The table lists the surface energy and mean nearest-neighbour distance of 7 films with (10-10) faces that contain silver, calculated with PET-OMAD-S in UPET 0.3.1.

```
crystal            crystal structure    film  surface energy (J/m²)  mean nearest-neighbour distance (Å)
Na2AgSn(10-10)              P6_3/mmc  12.6 Å                    0.6                               2.9314
AgPtBi2(10-10)                 P-3m1  11.5 Å                    0.6                               2.7856
MgAg(10-10)                     R-3m   4.3 Å                    0.9                               2.7711
LiAg(10-10)                     R-3m   5.1 Å                    0.8                               2.6856
Li2MgZnAg4(10-10)               R-3m   3.9 Å                    1.0                               2.5932
NiAgSn2(10-10)                 P-3m1   3.6 Å                    0.9                               2.5611
NiAg(10-10)                     R-3m   3.9 Å                    1.5                               2.4630
```

Where the surface energy is higher, the mean nearest-neighbour distance is mostly smaller. MgAg(10-10) and LiAg(10-10) are one exception. MgAg(10-10) has the higher surface energy of the two, 0.9 J/m² compared with 0.8 J/m², while its mean nearest-neighbour distance, 2.7711 Å, is larger than that of LiAg(10-10), 2.6856 Å. The mean nearest-neighbour distance is largest for Na2AgSn(10-10), at 2.9314 Å, and smallest for NiAg(10-10), at 2.4630 Å.